Films with (001) faces: calculated band gap and ionisation energy

For 12 films with (001) faces, the table shows the band gap and ionisation energy. These were obtained from HSEsol calculations in VASP 6.6.1. The crystal structures had been relaxed with PBE before these calculations.

```
crystal,crystal structure,film,band gap (eV),ionisation energy (eV)
TiO2(001),P4_2/mnm,7.4 Å,3.009,6.7
SiO2(001),P4_12_12,10.7 Å,5.353,9.4
SnTe(001),rock salt,9.6 Å,0.613,4.5
ScAlN2(001),–,"9 Å, Al at the surface",1.507,6.0
Ba2Sr3O5(001),–,"13 Å, Ba at the surface",2.174,3.2
Ge5Sn(001),C2/m,"10.7 Å, H-capped",1.083,5.0
ZrTiO4(001),P2/c,7.7 Å,3.986,7.3
SnO2(001),rutile,4.9 Å,1.844,7.5
HfO2(001),rutile,6.4 Å,5.661,7.6
ScN(001),–,"9 Å, Sc at the surface",1.006,4.1
SiGeO4(001),P2_1/c,7.1 Å,4.871,8.5
BaMgAg2O4(001),–,"9 Å, Mg at the surface",1.891,6.3
```

- In most cases, a larger band gap goes with a higher ionisation energy.
- Ba2Sr3O5(001) does not fit the pattern when set beside ScAlN2(001). Its band gap is larger (2.174 eV against 1.507 eV). Its ionisation energy is lower (3.2 eV against 6.0 eV).
- The mean band gap is 3.599 eV for the 8 crystals that contain oxygen. It is 1.052 eV for the remaining crystals.